# Comparing crystals of space group P-4m2 by minimum direct gaps

For 11 crystals of space group P-4m2, the table gives the minimum direct gaps as calculated with WC. The calculations were run in Elk. Before these calculations, the structures had been relaxed with a different method, PBE. Unlike the other columns, the mean atomic mass needs no calculation, since it is fixed by the formula alone.

| crystal | mean atomic mass (u) | minimum direct gap (eV) |
|---|---|---|
| GaAlAs2 | 62 | 0.74 |
| LiInTe2 | 94 | 0.72 |
| AlInAs2 | 73 | 0.38 |
| Zr3HfO8 | 48 | 4.07 |
| Al2AsP | 40 | 1.36 |
| SiSnC2 | 43 | 1.96 |
| Zr3HfS8 | 59 | 0.80 |
| YTaO4 | 56 | 2.78 |
| Zn2SeS | 60 | 1.31 |
| LuTaO4 | 70 | 2.66 |
| GaAlSb2 | 85 | 0.26 |

Across most of the table, the crystals with a higher mean atomic mass are the ones with a smaller minimum direct gap. This does not hold for YTaO4 and Al2AsP. Although YTaO4 has the higher mean atomic mass of the two (56 u against 40 u), its minimum direct gap is larger, at 2.78 eV against 1.36 eV. The 3 crystals that contain oxygen have a mean minimum direct gap of 3.17 eV, against 0.94 eV for the rest. Of the crystals in the table, Zr3HfO8 has the largest minimum direct gap, at 4.07 eV, and GaAlSb2 has the smallest, at 0.26 eV.